We calculated the band gaps of 11 crystals of space group I-4 with LDA, using GPAW 26.7.0. The values are collected below. The geometries used here were relaxed with PBEsol in a separate step. The mean atomic mass is not a calculated result. It follows from the formula. LDA tends to give band gaps below the measured values. Whether all of these crystals can actually be made is not settled by calculations like these. Some exist only on paper.

| crystal | band gap (eV) | mean atomic mass (u) |
|---|---|---|
| BeSeO4 | 4.04 | 25.3 |
| Ca2TiGeN4 | 2.74 | 32.1 |
| ZnBeGaCuS4 | 1.86 | 42.0 |
| AlGaCdS4 | 2.31 | 48.2 |
| MgAg2SiS4 | 1.61 | 49.5 |
| LiSiBSe4 | 2.65 | 51.7 |
| In2CuAgS4 | 0.00 | 66.2 |
| ZnCu2GeTe4 | 0.00 | 96.9 |
| MgAg2SiTe4 | 0.72 | 97.3 |
| AlInCu2Te4 | 0.43 | 97.4 |
| GaCuI4 | 1.61 | 106.8 |

The mean band gap is 0.38 eV for the 3 crystals that contain tellurium and 2.10 eV for all others. Sorting by band gap roughly reverses the order by mean atomic mass: a larger band gap mostly goes with a lower mean atomic mass. GaCuI4 goes against this tendency. Its band gap is larger than that of In2CuAgS4 (1.61 eV against 0.00 eV), yet its mean atomic mass is higher (106.8 u against 66.2 u). LiSiBSe4 and ZnBeGaCuS4 also go against the trend: LiSiBSe4 has the larger band gap (2.65 eV against 1.86 eV), yet its mean atomic mass is higher than that of ZnBeGaCuS4 (51.7 u against 42.0 u).